## Calculated Poisson's ratio, density and Young's modulus for crystals that contain lead

For each of 10 crystals that contain lead, the Poisson's ratio, density and Young's modulus were calculated with PBEsol, using VASP, and are entered in the table.

| crystal | Poisson's ratio | density (g/cm³) | Young's modulus (GPa) |
|---|---|---|---|
| CaPbSe2 (R-3m) | 0.260 | 6.2 | 76 |
| CaSnPb2 (P4/mmm) | 0.307 | 8.5 | 53 |
| CaPbSe2 (P4/mmm) | 0.265 | 6.2 | 75 |
| KPbCl3 (cubic perovskite) | 0.343 | 3.3 | 23 |
| LaPb3S4 (Pm-3m) | 0.376 | 7.2 | 46 |
| Nb4Co4SnPb3 (P-43m) | 0.310 | 10.6 | 186 |
| PbO2 (Pa-3) | 0.326 | 10.2 | 157 |
| RhPb (R-3m) | 0.375 | 13.5 | 95 |
| PbCl2 (Pnma) | 0.338 | 6.0 | 28 |
| Cd3PbTe4 (Pm-3m) | 0.303 | 7.7 | 62 |

Of all entries, RhPb shows the highest density (13.5 g/cm³) and KPbCl3 the lowest (3.3 g/cm³). There is a general tendency here for a higher Young's modulus to go with a higher density. Against the trend, CaPbSe2 (R-3m) has a density of 6.2 g/cm³, lower than the 8.5 g/cm³ of CaSnPb2, even though its Young's modulus of 76 GPa is higher than the 53 GPa of CaSnPb2.